# Computed values of shear modulus and bulk modulus for crystals that contain copper

Calculations with EAM, run in LAMMPS, provide the shear modulus and bulk modulus of the 10 crystals that contain copper listed below. The mean atomic mass is obtained from the formula, not from the computational results.

```
crystal     structure  mean atomic mass (u)  shear modulus (GPa)  bulk modulus (GPa)
AlNiCu2Ag          Pm                  64.1                 30.7               113.6
TiAlCu2        P4/mmm                  50.5                 29.5                81.5
Co2Cu4Ag         C2/m                  68.6                 30.8               120.5
AlCu2Pt         I-4m2                  87.3                 36.4               127.9
Co2NiCu         P-6m2                  60.0                 65.9               157.6
CoNiCuPd         Pmm2                  71.9                 47.4               144.3
Co3NiCu4           C2                  61.2                 64.8               141.5
Ti3Cu4W          I4mm                  72.7                 47.3               129.7
CoNi2Cu          R-3m                  60.0                 74.5               160.6
Co2NiCuPt2     Pmn2_1                 105.0                 54.3               195.9
```

A higher shear modulus is usually accompanied by a higher bulk modulus in this table. An exception is Co2NiCu compared with Co2NiCuPt2. Its shear modulus is higher: 65.9 GPa versus 54.3 GPa. Its bulk modulus is lower: 157.6 GPa versus 195.9 GPa. The shear modulus ranges from 29.5 GPa for TiAlCu2 to 74.5 GPa for CoNi2Cu. A mean shear modulus of 32.2 GPa is found for the 3 entries that contain aluminium, against 55.0 GPa for the rest of the table.